### Calculated maximum shift of a host atom and gap between filled and empty levels for point defects in crystals that contain sulfur

Below, the maximum shift of a host atom and gap between filled and empty levels are listed for 15 point defects in crystals that contain sulfur. These values were obtained from calculations with PBEsol in VASP.

| crystal | crystal structure | defect | max. shift of a host atom (Å) | gap between filled and empty levels (eV) |
|---|---|---|---|---|
| NaYS2 | R-3m | Na vacancy, cell of 27 atoms | 0.043 | 0.000 |
| Pb2SeS | R-3m | Pb-on-Se antisite, cell of 28 atoms | 0.090 | 0.000 |
| Mg2Zn3S5 | R3m | Zn-on-Mg antisite (site 2 of 2), cell of 30 atoms | 0.091 | 2.233 |
| TiP2S6 | Fdd2 | P-on-S antisite (site 2 of 3), cell of 36 atoms | 0.142 | 0.449 |
| PbSnS2 | C2/m | Pb vacancy, cell of 31 atoms | 0.172 | 0.000 |
| Hg4SeS3 | P-43m | Hg-on-Se antisite, cell of 32 atoms | 0.217 | 0.000 |
| Zn6TeSeS4 | P3m1 | Te-on-S antisite (site 4 of 4), cell of 36 atoms | 0.222 | 0.340 |
| Zn3Cd2Se2S3 | R3m | S-on-Cd antisite (next to 4 S), cell of 30 atoms | 0.229 | 1.069 |
| Cd2TeS | R3m | Te-on-S antisite, cell of 28 atoms | 0.247 | 0.132 |
| Bi2Sb2Te5S | – | Sb-on-Te antisite (site 1 of 5), sheet, cell of 20 atoms | 0.251 | 0.000 |
| Al2S3 | R-3c | S-on-Al antisite, cell of 30 atoms | 0.310 | 0.033 |
| Cu8SO3 | P-42m | O vacancy (site 2 of 2), cell of 23 atoms | 0.353 | 0.559 |
| Cd3HgTe3S | P3m1 | Cd vacancy (next to 3 S and 1 Te), cell of 31 atoms | 0.370 | 0.000 |
| Na2S | Pnma | Na interstitial, cell of 25 atoms | 0.859 | 0.000 |
| Cd2SeS | P-4m2 | Se vacancy (site 2 of 2), cell of 23 atoms | 0.924 | 0.862 |

Of all crystals listed, the Se vacancy in Cd2SeS has the largest maximum shift of a host atom, at 0.924 Å, and the Na vacancy in NaYS2 the smallest, at 0.043 Å. In this table, the maximum shift of a host atom does not follow the gap between filled and empty levels in any clear way.